### Crystals of three elements: density, volume per atom and shear modulus

We run SIESTA 5.4.2 with vdW-DF-C09 on 12 crystals of three elements and report their calculated density, volume per atom and shear modulus in the table.

```
crystal         structure  density (g/cm³)  volume per atom (Å³)  shear modulus (GPa)
Ti3NbN4             Pm-3m            6.239                 9.733                  201
WSO2               P4/mmm            6.040                17.039                   90
GaBP2                 R3m            3.691                16.026                   78
ZrNF         half-Heusler            5.959                11.540                   71
BaPbO3   cubic perovskite            8.045                16.203                   68
MgSnN2               P3m1            4.902                14.485                   51
Sr3SiO              Pm-3m            4.101                24.860                   44
Si2GeSn             P-4m2            4.160                24.698                   43
AlPSe4                I-4            4.078                25.369                   17
GaInTe5               I-4            6.069                32.150                   17
ZrSnTe4             P-3m1            6.499                30.673                   13
Cs2HgTe           Heusler            6.090                40.489                    9
```

Crystals with a higher shear modulus mostly have a smaller volume per atom. WSO2 and MgSnN2 run against this tendency: WSO2 has the higher shear modulus of the two (90 GPa against 51 GPa), yet its volume per atom, 17.039 Å³, is larger than that of MgSnN2, 14.485 Å³. Of all entries, Ti3NbN4 has the highest shear modulus, at 201 GPa, and Cs2HgTe has the lowest, at 9 GPa. Splitting the table, we find a mean shear modulus of 108 GPa for the 3 crystals that contain nitrogen and of 42 GPa for all others.